Table of mean nearest-neighbour distance, minimum direct gap and density for crystals that contain oxygen

The table below gives calculated mean nearest-neighbour distance, minimum direct gap and density for 8 crystals that contain oxygen, obtained with PBEsol+D3 as implemented in SIESTA. Mean atomic mass depends only on the formula, so it is listed as given rather than computed.

```
crystal    structure  mean nearest-neighbour distance (Å)  minimum direct gap (eV)  mean atomic mass (u)  density (g/cm³)
MgO      zinc blende                               1.9878                     3.42                  20.2             2.77
La2O3          P-3m1                               2.4170                     3.89                  65.2             6.84
BaCO3           R-3c                               1.5731                     4.46                  39.5             4.00
ZnO2            Pa-3                               1.6865                     2.43                  32.5             5.66
SrBiIO2         Cmcm                               2.5333                     3.16                  91.1             6.89
Na2SiO3       Cmc2_1                               1.8449                     4.35                  20.3             2.68
CdSnO2          P4mm                               2.2258                     1.17                  65.8             6.74
AlGaO3           R-3                               1.8823                     4.09                  28.9             5.26
```

SrBiIO2 has the largest mean nearest-neighbour distance of all entries, at 2.5333 Å. At the other end is BaCO3, with 1.5731 Å. On the whole, mean nearest-neighbour distance and density rise together: where the mean nearest-neighbour distance is larger, the density tends to be higher as well. The trend does not hold for MgO and ZnO2. Although MgO has the larger mean nearest-neighbour distance of the two (1.9878 Å versus 1.6865 Å), its density of 2.77 g/cm³ is lower than that of ZnO2 (5.66 g/cm³). Likewise, Na2SiO3 has a larger mean nearest-neighbour distance than BaCO3 (1.8449 Å versus 1.5731 Å), whilst its density is lower (2.68 g/cm³ versus 4.00 g/cm³).